We report the elastic constant C12, maximum zone-centre phonon frequency without LO shift, elastic constant C44 and lattice parameter a of 9 crystals with the fluorite structure. All values were computed with SevenNet-0 in SevenNet.

```
crystal  C12 (GPa)  max. phonon at Γ, no LO shift (cm⁻¹)  C44 (GPa)   a (Å)
HfO2         117.2                                584.91       72.2  5.0748
ZrO2         115.9                                552.57       62.4  5.1491
NiSi2        139.5                                308.07       30.9  5.4374
CaF2          39.9                                294.21       26.7  5.5187
BaF2          44.9                                233.16       26.4  6.2743
CoSi2        148.2                                318.74       20.5  5.3630
CoRh2        124.7                                229.29       14.7  5.6313
CoNi2        144.2                                246.27       13.7  5.3830
CdF2          58.9                                273.82       10.5  5.4832
```

The maximum zone-centre phonon frequency without LO shift reaches its maximum of 584.91 cm⁻¹ for HfO2. Its minimum, 229.29 cm⁻¹, belongs to CoRh2. Crystals with a larger lattice parameter a tend to have a lower maximum zone-centre phonon frequency without LO shift. The trend is not strict. Compare CaF2 with CoNi2. The lattice parameter a is larger for CaF2 (5.5187 Å against 5.3830 Å). The maximum zone-centre phonon frequency without LO shift is higher for CaF2 (294.21 cm⁻¹ against 246.27 cm⁻¹).